# Debye temperature, lattice parameter a and elastic constant C11 across a set of crystals of space group Pm-3m

Here we look at 6 crystals of space group Pm-3m. For each one, the Debye temperature, lattice parameter a and elastic constant C11 were computed with PBE+D3(BJ), using CP2K 2026.2, and the results are collected in the table.

```
crystal  elastic Debye temperature (K)  a (Å)  C11 (GPa)
Sr3BiP                          227.23   5.73         87
Ca3PbO                          356.45   4.84        110
Sr3BiN                          281.36   5.22         98
Ba3PbO                          212.13   5.53         70
Sr3PbO                          270.79   5.18         86
Sr3BiAs                         206.47   5.83         82
```

- There is a tendency here, though not a strict law. A higher Debye temperature generally goes with a higher elastic constant C11.
- Not every pair follows this rule. Ba3PbO has a higher Debye temperature than Sr3BiAs (212.13 K against 206.47 K), yet its elastic constant C11 is lower: 70 GPa against 82 GPa.
- In Sr3BiN 98 GPa, Sr3BiP 87 GPa, Sr3BiAs 82 GPa, a single element is replaced by the next one down its group each time, and the elastic constant C11 goes down with each replacement.
- Scanning the elastic constant C11 column, you will find the largest value for Ca3PbO, at 110 GPa, and the smallest for Ba3PbO, at 70 GPa.